Crystals of three elements: band gaps

This table holds calculated values of the band gaps for 12 crystals of three elements, obtained with HSEsol in VASP. Before these calculations, the crystal structures are relaxed with PBEsol. We take the mean atomic mass directly from the formula rather than from the calculations.

\begin{tabular}{lrrr}
\hline
crystal & structure & mean atomic mass (u) & band gap (eV) \\
\hline
HgCdSe2 & P3m1 & 117.74 & 0.49 \\
Y3Si2F & P-4m2 & 56.98 & 0.00 \\
ZnGa2Se4 & Aem2 & 74.39 & 2.14 \\
TaNbSe5 & P2/m & 95.53 & 0.47 \\
Zr3HfO8 & I-42m & 48.35 & 5.77 \\
MnCrTe2 & Pmma & 90.53 & 0.00 \\
KBrO3 & R3m & 33.40 & 4.97 \\
ScPdSb & half-Heusler & 91.05 & 0.50 \\
LaSb5O12 & R-3m & 52.21 & 4.40 \\
LaYO3 & P-6m2 & 55.16 & 3.11 \\
NbCoSn & half-Heusler & 90.18 & 1.46 \\
ZrCoP & half-Heusler & 60.38 & 1.97 \\
\hline
\end{tabular}

For the crystals that contain oxygen, 4 in number, the mean band gap is 4.56 eV, while the remaining crystals average 0.88 eV. In most cases, a crystal with a larger band gap has a lower mean atomic mass. The tendency does not hold for ScPdSb and Y3Si2F. With 0.50 eV against 0.00 eV, ScPdSb has the larger band gap, yet its mean atomic mass is higher: 91.05 u against 56.98 u.